## Table of Young's modulus, bulk modulus and volume per atom: crystals that contain silicon

UPET calculations with PET-OMat-S gave the Young's modulus, bulk modulus and volume per atom of the 10 crystals that contain silicon set out in the table. No calculation was needed for the mean atomic mass, which is fixed by the formula.

```
crystal         structure  Young's modulus (GPa)  bulk modulus (GPa)  mean atomic mass (u)  volume per atom (Å³)
SiGePb2              C2/m                     12               28.44                128.78                  29.5
TaSi2              P6_422                    312              180.12                 79.04                  14.7
Zr4SiGe3             Pmm2                    124              101.77                 76.36                  21.4
MgCuAgSiSe4           I-4                     52               54.54                 67.46                  24.1
Si2Ge3Sn           Cmc2_1                    105               61.70                 65.46                  24.2
ZrTi2WSi4              Pm                    234              160.30                 60.39                  15.3
Nb4ZnAl6Ag2Si3       Pmm2                    193              128.24                 56.18                  16.0
Fe3RuSi4               R3                    297              209.08                 47.62                  11.6
TiMnSi2              P2_1                    184              138.18                 39.74                  13.4
Si4PbC5               R3m                    316              170.28                 37.96                  11.9
```

By and large, the Young's modulus rises with the bulk modulus. Crystals whose bulk modulus is higher tend to have a Young's modulus that is higher. It does not hold for Fe3RuSi4 against Si4PbC5: bulk modulus 209.08 GPa against 170.28 GPa, but Young's modulus 297 GPa against 316 GPa, so the Young's modulus of Fe3RuSi4 is lower.

Of the crystals listed, 3 contain germanium. Their mean Young's modulus is 80 GPa, whilst the others come to 227 GPa. Of the crystals listed, Si4PbC5 has the highest Young's modulus, at 316 GPa, whilst SiGePb2 has the lowest, at 12 GPa.